For 9 point defects in crystals that contain osmium we ran PBEsol calculations in VASP. The table shows the resulting substitution energy and density of states near the Fermi level.

\begin{tabular}{lrrrr}
\hline
crystal & crystal structure & defect & substitution energy (eV) & DOS within 0.4 eV of the Fermi level (states/eV per atom) \\
\hline
ScOs2 & P6\_3/mmc & Mg-doped, cell of 36 atoms & 1.48 & 0.89 \\
OsO2 & P4\_2/mnm & P-doped, cell of 24 atoms & 3.32 & 0.54 \\
CsOs2O6 & Fd-3m & K-doped, cell of 36 atoms & 0.36 & 0.56 \\
OsMo3 & Pm-3n & Fe-doped, cell of 32 atoms & 0.29 & 0.96 \\
Li2NbOsO6 & R-3 & Bi-doped, cell of 40 atoms & 6.35 & 0.46 \\
LiOsO3 & R-3c & Na-doped, cell of 40 atoms & 0.85 & 0.54 \\
YOs2 & P6\_3/mmc & La-doped, cell of 36 atoms & 0.96 & 0.94 \\
OsB2 & Pmmn & Fe-doped, cell of 24 atoms & -0.28 & 0.26 \\
OsSe2 & Pa-3 & Br-doped, cell of 24 atoms & 1.11 & 0.11 \\
\hline
\end{tabular}

Knowing the density of states near the Fermi level of one of these crystals tells you little about its substitution energy. Fe-doped OsMo3 comes out on top in density of states near the Fermi level, at 0.96 states/eV per atom, while Br-doped OsSe2 sits at the bottom with 0.11 states/eV per atom. These are neutral defects. Atoms removed or added are exchanged with the pure elements, and the energies refer to that.